Here we present mean nearest-neighbour distance and ionisation energy for 10 films that contain fluorine, all calculated with LDA in GPAW.

| crystal | crystal structure | film | mean nearest-neighbour distance (Å) | ionisation energy (eV) |
|---|---|---|---|---|
| RbGaF4(100) | I-4m2 | 7.4 Å | 1.99 | 8.966 |
| Cs2ZrF6(10-10) | P-3m1 | 10.7 Å | 2.19 | 7.616 |
| NaBiF4(11-20) | R-3m | 4.0 Å | 2.17 | 6.882 |
| LuOF(0001) | R-3m | 12.4 Å | 2.22 | 6.864 |
| SrF2(110) | fluorite | 10.0 Å | 2.41 | 6.762 |
| Sr2CaF6(11-20) | P-3m1 | 5.9 Å | 2.32 | 6.622 |
| RbKF2(001) | – | 11 Å, K at the surface | 2.60 | 6.475 |
| ZnCdPF(11-20) | P-6m2 | 6.1 Å | 2.25 | 5.654 |
| SnF2(111) | fluorite | 16.7 Å | 2.32 | 5.613 |
| BaCuTeF(100) | P4/nmm | 6.5 Å | 2.52 | 3.194 |

As a general tendency, the mean nearest-neighbour distance is smaller in crystals whose ionisation energy is higher. For SrF2(110) and ZnCdPF(11-20) the pattern is reversed: SrF2(110) leads in ionisation energy (6.762 eV against 5.654 eV), yet its mean nearest-neighbour distance is larger (2.41 Å against 2.25 Å). Among these crystals, RbGaF4(100) has the highest ionisation energy (8.966 eV) and BaCuTeF(100) the lowest (3.194 eV).